**Crystals that contain gallium: minimum direct gaps**

Calculations with RPBE, performed in SIESTA, provide the minimum direct gaps of 12 crystals that contain gallium, which are shown in the table. The atomic positions and cell shapes were optimized in advance with another method, PBEsol. Unlike the other columns, the mean atomic mass is not calculated but is fixed by the chemical formula.

| crystal | mean atomic mass (u) | minimum direct gap (eV) |
|---|---|---|
| Al5GaN6 (P3m1) | 24 | 3.69 |
| ScGaIn2O6 (R3) | 44 | 2.74 |
| AlGaIn2O6 (R3) | 42 | 2.33 |
| Al5GaP6 (P3m1) | 33 | 2.11 |
| ScGaInN3 (P3m1) | 45 | 1.94 |
| Ga2InP3 (I-4m2) | 58 | 1.52 |
| AlGa4InP6 (R3) | 51 | 1.50 |
| AlGaInN3 (Cm) | 42 | 1.40 |
| Sc4GaInN6 (Pm) | 37 | 1.12 |
| GaInCu2O4 (P-3m1) | 47 | 1.10 |
| AlGa3In2As6 (P31m) | 76 | 0.33 |
| AlGa2In2As5 (R3m) | 77 | 0.16 |

As a rule, though not without exceptions, the crystals whose mean atomic mass is higher are those whose minimum direct gap is smaller. A case that does not fit is that of ScGaInN3 and Sc4GaInN6. The mean atomic mass is 45 u for ScGaInN3 and 37 u for Sc4GaInN6, and the minimum direct gap is 1.94 eV and 1.12 eV, so the crystal with the higher mean atomic mass here has the larger minimum direct gap.